The table holds 12 crystals of two elements with their volume per atom and net spin moment per atom, all calculated with PBE using the unnamed plane-wave code.

```
crystal,volume per atom (Å³),net moment per atom (μB)
FePd3 (Cu3Au type),14.72,1.081
Ni2Cu5 (R-3m),11.58,0.067
CrN (I4/mmm),8.84,0.000
Ti3Ag (Cu3Au type),17.19,0.160
VO2 (I4/m),12.14,0.333
CrH2 (fluorite),5.80,0.323
CrAs (Pnma),15.88,1.214
CrSb2 (Pnnm),23.71,0.946
FeS (I-4m2),16.57,0.000
Fe3Se4 (C2/m),16.36,0.647
Gd2O3 (Ia-3),15.98,2.800
Fe3Co5 (Pmm2),11.38,2.100
```

Similar volume per atom, different net spin moment per atom: CrAs has 15.88 Å³ and 1.214 μB, Gd2O3 has 15.98 Å³ and 2.800 μB. I checked whether the net spin moment per atom tracks the volume per atom, and in this set it does not in any clear way.